# Calculated minimum direct gaps for crystals that contain nitrogen

We calculated minimum direct gaps for 6 crystals that contain nitrogen. The method was PW91 and the program was Quantum ESPRESSO. The results are collected in the table below. The atomic positions and cell shapes had already been relaxed with LDA. The present calculations start from those structures. Keep in mind that the mean atomic mass is fixed by the formula. It is not an outcome of the calculations.

\begin{tabular}{lrr}
\hline
crystal & minimum direct gap (eV) & mean atomic mass (u) \\
\hline
Os2P2NCl (Pc) & 0.514 & 82.0 \\
SrHfN2 (R-3m) & 0.811 & 73.5 \\
Al3GaIn2N6 (P3m1) & 2.397 & 38.7 \\
Y2Al3GaN6 (P3m1) & 1.268 & 34.4 \\
Sc2Al3GaN6 (P3m1) & 1.933 & 27.1 \\
Si2GeN4 (R3m) & 2.805 & 26.4 \\
\hline
\end{tabular}

Sorting the rows by minimum direct gap reveals a pattern. Crystals whose minimum direct gap is larger tend to have a mean atomic mass that is lower, though not in every case. Al3GaIn2N6 and Y2Al3GaN6 go against this tendency. Al3GaIn2N6 has the larger minimum direct gap of the two (2.397 eV and 1.268 eV), but its mean atomic mass of 38.7 u is higher than that of Y2Al3GaN6, which is 34.4 u. Of all the crystals here, Si2GeN4 has the largest minimum direct gap, with 2.805 eV. The smallest minimum direct gap is found for Os2P2NCl, with 0.514 eV.